## Results for point defects in crystals that contain aluminium: maximum gap near the Fermi level, distance to the site's neighbours and change in volume per atom

The table lists the maximum gap near the Fermi level, distance to the site's neighbours and change in volume per atom of 7 point defects in crystals that contain aluminium. All values were calculated with r2SCAN in VASP.

| crystal | crystal structure | defect | max. gap near the Fermi level (eV) | mean distance to neighbours (Å) | change in volume (%) |
|---|---|---|---|---|---|
| ScAlO3 | R3c | 12.5% Zr | 5.03 | 2.1639 | 0.6 |
| Al5Ga3N8 | Pm | Sn-doped, cell of 32 atoms | 3.01 | 2.1396 | 3.5 |
| AlGa2N3 | P3m1 | 4.17% C | 2.36 | 1.9573 | 0.6 |
| Al5As3P2 | I-4m2 | Sn-doped, cell of 30 atoms | 1.78 | 2.6347 | 1.5 |
| ScAl2BiO6 | R3 | Sn-doped, cell of 40 atoms | 1.51 | 2.2690 | -0.5 |
| Sc4AlN5 | Immm | 20% O | 0.96 | 2.2631 | -0.4 |
| AlIn2As3 | I-4m2 | 6.67% Te | 0.65 | 2.8180 | 2.7 |

Of all crystals in the table, ScAlO3 with 12.5% Zr has the largest maximum gap near the Fermi level, at 5.03 eV. The smallest maximum gap near the Fermi level belongs to AlIn2As3 with 6.67% Te, at 0.65 eV. In most cases, a larger distance to the site's neighbours goes with a smaller maximum gap near the Fermi level. ScAlO3 with 12.5% Zr and AlGa2N3 with 4.17% C go against this tendency. The distance to the site's neighbours of ScAlO3 with 12.5% Zr is larger, 2.1639 Å against 1.9573 Å. Yet its maximum gap near the Fermi level is larger, 5.03 eV against 2.36 eV. The tendency also fails for Sn-doped Al5As3P2 and Sc4AlN5 with 20% O. Of the two, Sn-doped Al5As3P2 has the larger distance to the site's neighbours, 2.6347 Å against 2.2631 Å. Even so, its maximum gap near the Fermi level of 1.78 eV is larger than the value of 0.96 eV for Sc4AlN5 with 20% O. The distance to the site's neighbours is almost equal for ScAlO3 with 12.5% Zr (2.1639 Å) and Sn-doped Al5Ga3N8 (2.1396 Å). The maximum gap near the Fermi level, however, is 5.03 eV for ScAlO3 with 12.5% Zr and 3.01 eV for Sn-doped Al5Ga3N8.